Maximum zone-centre phonon frequency without LO shift, Debye temperature and elastic constant C11 for a set of crystals that contain sulfur

PBEsol calculations performed in VASP provide the maximum zone-centre phonon frequency without LO shift, Debye temperature and elastic constant C11 of the 14 crystals that contain sulfur collected here.

| crystal | max. phonon at Γ, no LO shift (cm⁻¹) | elastic Debye temperature (K) | C11 (GPa) |
|---|---|---|---|
| ZnBe3Se2S2 (R3m) | 611.71 | 454 | 148.74 |
| ScAl2InS6 (R3) | 363.27 | 417 | 147.21 |
| Hf2Ni3S2 (R-3m) | 350.07 | 335 | 227.25 |
| Zn3TeS2 (I-4m2) | 303.31 | 290 | 116.81 |
| Zn4TeSeS2 (P3m1) | 328.82 | 284 | 106.58 |
| Mg3Se2S (I-4m2) | 349.79 | 268 | 78.67 |
| Mg3Se2S (P3m1) | 357.54 | 268 | 77.91 |
| Zn3Cd3SeS5 (P3m1) | 335.28 | 258 | 95.86 |
| ZnHgS2 (P3m1) | 325.42 | 226 | 91.12 |
| CsBiS2 (R-3m) | 247.73 | 214 | 71.34 |
| Pb4TeSe2S (P4/mmm) | 183.13 | 202 | 88.28 |
| TlBiS2 (R-3m) | 236.67 | 202 | 87.29 |
| ScGaAg2S4 (I-42m) | 342.68 | 191 | 82.38 |
| Cd2HgSe2S (I-4m2) | 251.99 | 175 | 81.16 |

No crystal in the table exceeds the maximum zone-centre phonon frequency without LO shift of ZnBe3Se2S2 (611.71 cm⁻¹), and none falls below that of Pb4TeSe2S (183.13 cm⁻¹). A higher Debye temperature is, for most entries, accompanied by a higher maximum zone-centre phonon frequency without LO shift. Compared with ScGaAg2S4, Zn3TeS2 combines a higher Debye temperature (290 K versus 191 K) with a lower maximum zone-centre phonon frequency without LO shift (303.31 cm⁻¹ versus 342.68 cm⁻¹), contrary to the tendency stated above. A further deviation concerns Pb4TeSe2S. Its Debye temperature is higher than that of Cd2HgSe2S (202 K against 175 K), but its maximum zone-centre phonon frequency without LO shift is nevertheless lower, at 183.13 cm⁻¹ compared with 251.99 cm⁻¹ for Cd2HgSe2S.